For each of 16 films with (010) faces, the ionisation energy, electron affinity and minimum direct gap were calculated with LAK, using VASP 6.6.1, and are entered in the table. Before these runs the structures were relaxed with a different method, PBE.

| crystal | crystal structure | film | ionisation energy (eV) | electron affinity (eV) | minimum direct gap (eV) |
|---|---|---|---|---|---|
| LuSc2N3(010) | Immm | 6.9 Å | 3.6 | 2.89 | 0.7 |
| YScInN3(010) | – | 7 Å, Y at the surface | 4.1 | 2.36 | 1.9 |
| Al3Ga3Bi2SbAs3(010) | Cm | 12.8 Å | 4.6 | 3.68 | 1.1 |
| Al2InSbP2(010) | – | 12 Å, Sb at the surface | 4.6 | 3.90 | 1.3 |
| MgSn2O3(010) | P2_1/m | 6.0 Å | 4.8 | 2.98 | 2.0 |
| SnS(010) | Pnma | 8.0 Å | 5.2 | 3.81 | 1.5 |
| K2TaAgS4(010) | Fddd | 16.9 Å | 5.3 | 3.08 | 2.2 |
| Al2Ga2InAs5(010) | Cm | 8.2 Å | 5.4 | 3.83 | 1.6 |
| Al4SbAsP2(010) | Cm | 10.1 Å | 5.5 | 4.28 | 1.4 |
| MgSiN2(010) | Pna2_1 | 16.2 Å | 5.7 | 2.21 | 3.7 |
| ZrHfO4(010) | P2_1/m | 5.4 Å | 5.9 | 2.44 | 3.4 |
| Sn2SO3(010) | – | 12 Å, S at the surface | 6.0 | 5.64 | 1.0 |
| CaMgC4(010) | Cm | 7.4 Å | 6.3 | 2.97 | 3.4 |
| ZrTiO4(010) | P2_12_12 | 10.3 Å | 7.1 | 3.78 | 3.3 |
| MgV2O6(010) | C2/m | 3.5 Å | 7.8 | 4.96 | 2.8 |
| CaMgF4(010) | Cmmm | 10.7 Å | 8.5 | 2.39 | 6.2 |

- CaMgF4(010) has the largest minimum direct gap, at 6.2 eV. LuSc2N3(010) has the smallest, at 0.7 eV.
- On the whole, crystals with a higher ionisation energy also have a larger minimum direct gap, though not without exception.
- Compare Sn2SO3(010) with MgSn2O3(010): Sn2SO3(010) has the higher ionisation energy (6.0 eV against 4.8 eV) but the smaller minimum direct gap (1.0 eV against 2.0 eV).
- Mean minimum direct gap: 3.6 eV for the 5 crystals that contain magnesium, 1.8 eV for the rest.